**Values of band gaps for crystals with the zinc-blende structure**

The 13 crystals with the zinc-blende structure below are listed with their band gaps, computed by PBEsol in FLEUR. Unlike the other columns, the mean atomic mass requires no calculation beyond the formula. Band gaps calculated with PBEsol are usually smaller than measured ones.

```
crystal  mean atomic mass (u)  band gap (eV)
MgO                      20.2           3.47
BeSe                     44.0           2.47
MgSe                     51.6           2.52
MnAs                     64.9           0.00
LiI                      66.9           4.32
CaTe                     83.8           2.96
AgBr                     93.9           0.88
HfC                      95.3           0.19
CdSe                     95.7           0.47
GeTe                    100.1           0.00
TlAs                    139.7           0.00
GePb                    139.9           0.00
HgTe                    164.1           0.00
```

Crystals with a higher mean atomic mass tend to have a smaller band gap. The trend does not hold for CdSe relative to MnAs: mean atomic mass 95.7 u against 64.9 u, band gap 0.47 eV against 0.00 eV. The crystal with the higher mean atomic mass thus has the larger band gap. The tendency also fails for LiI relative to BeSe. With a higher mean atomic mass (66.9 u against 44.0 u), LiI has a band gap of 4.32 eV, which is larger than the 2.47 eV of BeSe.